Table of mean nearest-neighbour distance and density of states near the Fermi level for films with (110) faces

We calculated the mean nearest-neighbour distance and density of states near the Fermi level of 18 films with (110) faces with PBEsol. The calculations were run in SIESTA, and the results are collected in the table below.

| crystal | crystal structure | film | mean nearest-neighbour distance (Å) | DOS within 0.2 eV of the Fermi level (states/eV per atom) |
|---|---|---|---|---|
| NiS2(110) | Pa-3 | 7.8 Å | 2.1462 | 0.702 |
| ZrTiN2(110) | P4/mmm | 11.1 Å | 2.1521 | 0.398 |
| AlCoCu(110) | half-Heusler | 3.9 Å | 2.3751 | 0.980 |
| HfFeCo2(110) | – | 9 Å, Fe at the surface | 2.4417 | 0.893 |
| Al2NiRh(110) | P4/mmm | 6.3 Å | 2.4822 | 0.469 |
| V(110) | bcc | 12.7 Å | 2.5043 | 1.617 |
| Ni2AuPt(110) | – | 8 Å, Au at the surface | 2.5472 | 1.455 |
| Al3Cu5Sn2(110) | – | 10 Å, Sn at the surface | 2.5671 | 0.277 |
| AgSe(110) | zinc blende | 10.3 Å | 2.5695 | 1.019 |
| Ni4Au2SnSb(110) | – | 9 Å, Sb at the surface | 2.5890 | 0.668 |
| ZnRu2Ge(110) | P4/mmm | 4.2 Å | 2.6011 | 1.389 |
| MgPd(110) | CsCl type | 4.5 Å | 2.6843 | 0.330 |
| ScInCu2(110) | Heusler | 8.9 Å | 2.7012 | 0.569 |
| TaW(110) | – | 9 Å, Ta at the surface | 2.7298 | 0.599 |
| LaScAg2(110) | – | 10 Å, La at the surface | 2.9040 | 1.136 |
| LiIn(110) | CsCl type | 18.9 Å | 2.9377 | 0.330 |
| Ca3La2(110) | – | 10 Å, La at the surface | 3.7309 | 2.205 |
| Sr2Ca3(110) | – | 10 Å, Sr at the surface | 3.7645 | 0.991 |

Knowing the density of states near the Fermi level of a crystal here tells one little about its mean nearest-neighbour distance. The density of states near the Fermi level hardly differs between AlCoCu(110) and Sr2Ca3(110), at 0.980 states/eV per atom and 0.991 states/eV per atom. Their mean nearest-neighbour distances, 2.3751 Å and 3.7645 Å, differ clearly.